**Table of calculated band gap and formation energy for crystals that contain gallium**

Listed below are the band gap and formation energy of 14 crystals that contain gallium, as calculated with PBE using Quantum ESPRESSO.

| crystal | structure | band gap (eV) | formation energy (eV/atom) |
|---|---|---|---|
| GaBi | R-3m | 0.0 | 0.1434 |
| Ga3Ge | P6_3/mmc | 0.0 | 0.1023 |
| Cr3Ga | Pm-3n | 0.0 | -0.0051 |
| GaNiCuAu | F-43m | 0.0 | -0.1140 |
| Ga2AsN | Pmn2_1 | 0.0 | -0.1154 |
| Ga2In2Sb3P | R3m | 0.0 | -0.1388 |
| GaAu | Pnma | 0.0 | -0.2381 |
| Al2Ga6P7N | Pm | 0.8 | -0.4127 |
| Al2Ga2InAsP4 | Cm | 1.5 | -0.4417 |
| Al2GaIn2N5 | R3m | 0.8 | -0.5057 |
| Sr3GaN3 | P6_3/m | 0.6 | -0.6395 |
| AlGa2BN4 | Pm | 2.8 | -0.6597 |
| GaCuW2O8 | P2 | 0.5 | -1.7951 |
| YGaO3 | R-3c | 3.8 | -2.6260 |

The formation energy ranges from -2.6260 eV/atom for YGaO3 to 0.1434 eV/atom for GaBi. Where the band gap is larger, the formation energy is mostly lower. This trend is not followed by Al2Ga2InAsP4 and GaCuW2O8. For Al2Ga2InAsP4, the band gap is 1.5 eV and the formation energy is -0.4417 eV/atom, while for GaCuW2O8 they are 0.5 eV and -1.7951 eV/atom. Thus the band gap of Al2Ga2InAsP4 is larger, but its formation energy is higher.